For 13 crystals that contain sulfur, we calculated the density, band gap and volume per atom with r2SCAN, using the unnamed code. The results are collected in the table.

| crystal | density (g/cm³) | band gap (eV) | volume per atom (Å³) |
|---|---|---|---|
| CdCu2SiS4 (Pmn2_1) | 4.3 | 1.434 | 19.11 |
| TlBiS2 (P-6m2) | 6.5 | 0.000 | 30.68 |
| TaSbS2 (P-6m2) | 7.3 | 0.000 | 20.87 |
| Zn2Hg2TeSe2S (P3m1) | 6.6 | 0.000 | 26.52 |
| KNaH2SeS (Pm) | 2.2 | 3.204 | 22.48 |
| ZrTiS4 (P-4m2) | 3.8 | 0.482 | 19.59 |
| Na3SI (Pm-3m) | 2.6 | 3.144 | 29.45 |
| CdPb3S4 (Pm-3m) | 7.1 | 0.000 | 25.15 |
| TiS (WC type) | 4.5 | 0.000 | 14.83 |
| Sn4Te2SeS (P4/mmm) | 6.0 | 0.000 | 29.32 |
| HfPbSO2 (P4/mmm) | 8.6 | 1.792 | 17.44 |
| In2S3 (R-3c) | 4.9 | 1.008 | 22.30 |
| TeS3 (R-3c) | 4.3 | 0.000 | 21.64 |

The largest volume per atom in the table belongs to TlBiS2 and the smallest volume per atom to TiS. The band gap and the volume per atom vary here without any evident relation to each other. KNaH2SeS and Na3SI have nearly the same band gap (3.204 eV and 3.144 eV), but their volume per atom differs clearly: 22.48 Å³ against 29.45 Å³. These calculations cannot decide whether each crystal can be made in practice, and a few of them exist only on paper.